For 15 crystals of space group Amm2 that contain silicon, the net spin moment per atom and formation energy were computed with PBE using VASP, and the results are collected in the following table. The mean atomic mass in the table is not a calculated result but follows from the chemical formula.

```
crystal      net moment per atom (μB)  mean atomic mass (u)  formation energy (eV/atom)
GdScSi2                          1.80                  64.6                       -0.78
Lu2Fe8Si                         1.38                  75.0                       -0.16
Mn3Ru2ReSi3                      1.17                  70.8                       -0.33
Sc3Mn2OsSi3                      0.50                  57.7                       -0.66
Zr3Mn2Si3                        0.35                  58.5                       -0.40
Ti2VCo3Si3                       0.13                  45.3                       -0.71
MnRe11Si4                        0.12                 138.5                       -0.10
Zr2VPd3Si3                       0.10                  70.8                       -0.80
VWSi4                            0.09                  57.9                       -0.13
Sc3HfV6Si6                       0.05                  49.2                       -0.62
Sc2V3Si3                         0.03                  40.9                       -0.61
Zr3RuW2Si3                       0.01                  91.9                       -0.70
La3MnNi2Si7                      0.00                  60.4                       -0.66
La3Ni3Si7                        0.00                  60.7                       -0.76
YTi2Co3Si3                       0.00                  49.5                       -0.68
```

No tendency linking the mean atomic mass to the net spin moment per atom could be identified from these data.